Calculated elastic constant C11, c-axis thermal expansion coefficient at 300 K and elastic constant C12 of crystals of two elements

For 11 crystals of two elements, we calculated the elastic constant C11, c-axis thermal expansion coefficient at 300 K and elastic constant C12 with PBEsol as implemented in Quantum ESPRESSO.

| crystal | C11 (GPa) | c-axis thermal expansion coefficient at 300 K (×10⁻⁶/K) | C12 (GPa) |
|---|---|---|---|
| SrZn5 (P6/mmm) | 101 | 13.77 | 47.05 |
| ScAu2 (I4/mmm) | 168 | 12.20 | 131.94 |
| AlAg (WC type) | 146 | 12.02 | 82.56 |
| TiAl3 (I4/mmm) | 203 | 10.60 | 89.69 |
| NbAl3 (I4/mmm) | 259 | 9.89 | 101.03 |
| Al5Mo (P6_322) | 245 | 9.39 | 64.69 |
| AuSn (NiAs type) | 112 | 9.18 | 83.71 |
| MoSi2 (I4/mmm) | 418 | 7.50 | 121.09 |
| SnC (wurtzite) | 270 | 4.20 | 83.84 |
| TiS (NiAs type) | 226 | 2.69 | 98.86 |
| SiC (P-6m2) | 475 | 1.92 | 90.66 |

Across the table, the c-axis thermal expansion coefficient at 300 K spans from 1.92 ×10⁻⁶/K for SiC up to 13.77 ×10⁻⁶/K for SrZn5. The elastic constant C11 mostly decreases as the c-axis thermal expansion coefficient at 300 K increases, so a larger c-axis thermal expansion coefficient at 300 K usually means a lower elastic constant C11. TiAl3 and AuSn run against this tendency. TiAl3 has the larger c-axis thermal expansion coefficient at 300 K of the two (10.60 ×10⁻⁶/K against 9.18 ×10⁻⁶/K), yet its elastic constant C11 is higher (203 GPa against 112 GPa).